The following table gives calculated distance to the site's neighbours, substitution energy and change in volume per atom for 6 indium-doped crystals that contain sulfur. The calculations used PET-MAD-S 1.6 and were carried out with UPET 0.3.1.

| crystal | crystal structure | defect | mean distance to neighbours (Å) | substitution energy (eV) | change in volume (%) |
|---|---|---|---|---|---|
| CuAgHgSnS4 | I-4 | In-doped, cell of 32 atoms | 2.48 | -0.46 | -0.1 |
| BaAu2SnS4 | C222_1 | In-doped, cell of 32 atoms | 2.49 | -0.36 | -0.6 |
| CdS | wurtzite | In-doped, cell of 36 atoms | 2.50 | 0.23 | 0.1 |
| ZnCd3S4 | P-43m | In-doped, cell of 32 atoms | 2.50 | 0.48 | 0.2 |
| Mg2Zn2SiGeS8 | C2/m | In-doped, cell of 28 atoms | 2.59 | -0.11 | 2.2 |
| Mg2Zn4Te3S3 | Cm | In-doped, cell of 36 atoms | 2.68 | 0.93 | 1.9 |

Crystals with a larger change in volume per atom tend to have a larger distance to the site's neighbours as well, although the relation is not strict. The tendency does not hold for In-doped CuAgHgSnS4 and In-doped BaAu2SnS4. Although the change in volume per atom of In-doped CuAgHgSnS4 is larger (-0.1 % compared with -0.6 %), its distance to the site's neighbours, 2.48 Å, is smaller than that of In-doped BaAu2SnS4, 2.49 Å. The distance to the site's neighbours ranges from 2.48 Å for In-doped CuAgHgSnS4 to 2.68 Å for In-doped Mg2Zn4Te3S3. Averaged over the 3 crystals that contain zinc, the distance to the site's neighbours is 2.59 Å, while the remaining crystals average 2.49 Å. Defect energies are given for neutral defects, with atoms exchanged with the pure elements.